## Maximum shift of a host atom, outward shift of the neighbours and defect formation energy of point defects in crystals that contain antimony

The table below lists the maximum shift of a host atom, outward shift of the neighbours and defect formation energy of 8 point defects in crystals that contain antimony, calculated with SevenNet-0+D3(BJ) in SevenNet 0.13.0.

```
crystal      crystal structure                                             defect  max. shift of a host atom (Å)  mean outward shift of neighbours (Å)  defect formation energy (eV)
BiSbTe2Se                  R3m         Te vacancy (site 2 of 4), cell of 29 atoms                          0.189                                   0.1                          1.27
SbSI                      Pnma                 Sb-on-I antisite, cell of 24 atoms                          0.147                                  -0.1                          2.04
Al2GaSb3                  P3m1         Al vacancy (site 1 of 2), cell of 23 atoms                          0.365                                  -0.3                          1.14
Bi2SbTe3                  P3m1         Sb vacancy (6-fold site), cell of 35 atoms                          0.147                                   0.0                          0.86
SrZnSbF                 P4/nmm                       Sb vacancy, cell of 31 atoms                          0.364                                  -0.4                          1.32
Al5Ga3Sb4P4                R3m         Ga vacancy (site 2 of 3), cell of 47 atoms                          0.385                                  -0.4                          0.91
BiSbS3                      Cm         Sb vacancy (5-fold site), cell of 29 atoms                          0.832                                   0.1                          1.14
Ga3SbAs2                  P3m1  As-on-Sb antisite (site 2 of 2), cell of 36 atoms                          0.156                                  -0.1                         -0.54
```

No clear trend connects the outward shift of the neighbours with the defect formation energy for these crystals.

All defects are taken as neutral. Their energies are given for exchange of atoms with the pure elements.